## Calculated formation energy, shear modulus, transverse speed of sound and longitudinal speed of sound for crystals that contain tantalum

The table lists the formation energy, shear modulus, transverse speed of sound and longitudinal speed of sound of 9 crystals that contain tantalum. All values were calculated with SevenNet-l3i5 in SevenNet.

| crystal | structure | formation energy (eV/atom) | shear modulus (GPa) | transverse speed of sound (km/s) | longitudinal speed of sound (km/s) |
|---|---|---|---|---|---|
| Ta6Nb | C2/m | -0.003 | 19 | 1.118 | 3.8 |
| Ta2Nb3P5 | C2/m | -0.705 | 33 | 2.011 | 4.8 |
| NaLiTaNbO6 | C2 | -2.526 | 21 | 2.083 | 4.4 |
| TaWMo2As4 | Pmm2 | -0.231 | 53 | 2.237 | 4.4 |
| HfTa2Ge6 | C222 | -0.314 | 72 | 2.603 | 4.6 |
| ZrHfTaN3 | P3m1 | -1.479 | 91 | 2.779 | 5.7 |
| TiTa2Nb5C4 | P3m1 | -0.554 | 79 | 2.958 | 5.8 |
| Ta7CrN8 | P-3m1 | -0.851 | 139 | 3.176 | 5.9 |
| Zr2Ta3NbN6 | P-6m2 | -1.311 | 146 | 3.621 | 6.6 |

The transverse speed of sound is highest for Zr2Ta3NbN6 and lowest for Ta6Nb. The values are 3.621 km/s and 1.118 km/s. The table shows a trend. Where the transverse speed of sound is higher, the shear modulus is mostly higher. Compare NaLiTaNbO6 and Ta2Nb3P5. NaLiTaNbO6 has the higher transverse speed of sound, 2.083 km/s against 2.011 km/s. But its shear modulus is lower, 21 GPa against 33 GPa. The 3 crystals that contain nitrogen have a mean transverse speed of sound of 3.192 km/s. The others have a mean of 2.168 km/s.